Table of maximum atomic spin moments for crystals with the zinc-blende structure

The table below lists the maximum atomic spin moments I have calculated so far for 7 crystals with the zinc-blende structure, using HSE06 in VASP. The crystal structures used here had already been relaxed with PBEsol before I ran these calculations. The mean atomic mass in the table is not a calculated result. It follows directly from the formula of each crystal.

| crystal | max. spin moment of an atom (μB) | mean atomic mass (u) |
|---|---|---|
| MnTe | 4.5 | 91.27 |
| GdO | 7.0 | 86.62 |
| GdN | 6.9 | 85.63 |
| MnSe | 4.5 | 66.95 |
| FeSi | 2.6 | 41.97 |
| NiO | 1.6 | 37.35 |
| FeO | 3.8 | 35.92 |

GdO comes out with the largest maximum atomic spin moment in the table, 7.0 μB, while the smallest maximum atomic spin moment, 1.6 μB, belongs to NiO. As far as I can see, the mean atomic mass tends to follow the maximum atomic spin moment: where the maximum atomic spin moment is larger, the mean atomic mass is usually higher too. The trend does not hold for GdN and MnTe. Although the maximum atomic spin moment of GdN is larger (6.9 μB compared with 4.5 μB), its mean atomic mass of 85.63 u is lower than the 91.27 u of MnTe.